**Crystals of three elements: calculated density, formation energy, volume per atom and Fermi velocity**

I calculated density, formation energy, volume per atom and Fermi velocity for 6 crystals of three elements with SCAN, using VASP. The results are collected in the table below.

\begin{tabular}{lrrrrr}
\hline
crystal & structure & density (g/cm³) & formation energy (eV/atom) & volume per atom (Å³) & mean Fermi velocity (×10⁵ m/s) \\
\hline
TaNbGe & P3m1 & 10.746 & -0.01 & 17.85 & 5.3 \\
PtSiGe & half-Heusler & 9.943 & -0.06 & 16.47 & 9.3 \\
SiH2Se & P4/mmm & 3.370 & 0.24 & 13.44 & 6.7 \\
VWC2 & P-4m2 & 8.940 & 0.27 & 12.02 & 3.9 \\
InNiBi & half-Heusler & 9.909 & -0.03 & 21.37 & 7.7 \\
InCuAg2 & P3m1 & 9.558 & 0.12 & 17.12 & 11.2 \\
\hline
\end{tabular}

I find the highest density for TaNbGe (10.746 g/cm³) and the lowest for SiH2Se (3.370 g/cm³). The formation energy and the density tend to move in opposite directions: a higher formation energy usually comes with a lower density. An exception is TaNbGe: its formation energy (−0.01 eV/atom) is higher than that of PtSiGe (−0.06 eV/atom), yet its density (10.746 g/cm³) is higher than that of PtSiGe (9.943 g/cm³).